### Computed elastic constant C13, density, lattice parameter c and elastic constant C12 for crystals of space group I-42d that contain sulfur

The table below lists the elastic constant C13, density, lattice parameter c and elastic constant C12 of 9 crystals of space group I-42d that contain sulfur, as calculated with PET-OMAD-S in UPET 0.3.1.

```
crystal  C13 (GPa)  density (g/cm³)   c (Å)  C12 (GPa)
AlAgS2       61.66             3.99  10.459       65.9
CuInS2       65.06             4.85  11.061       63.5
ZnBi2S4      44.57             5.72   8.148       32.9
LiBS2        53.09             2.35   8.039       32.6
LiInS2       33.87             3.44  11.144       29.3
LiAlS2       39.82             2.08  10.202       29.2
LiGaS2       39.27             2.97  10.278       29.1
KGaS2        22.41             2.90   8.376       27.3
RbInS2       17.63             3.70   8.759       25.2
```

Of the crystals in the table, CuInS2 had the highest elastic constant C13, at 65.06 GPa, and RbInS2 the lowest, at 17.63 GPa. On the whole, where the elastic constant C13 was higher, the elastic constant C12 was higher too. One exception was CuInS2, whose elastic constant C13 of 65.06 GPa was higher than the 61.66 GPa of AlAgS2, while its elastic constant C12, 63.5 GPa, was lower than that of AlAgS2, 65.9 GPa. Each step down the group in the series LiBS2 53.09 GPa, LiAlS2 39.82 GPa, LiGaS2 39.27 GPa, LiInS2 33.87 GPa brought a decrease in the elastic constant C13.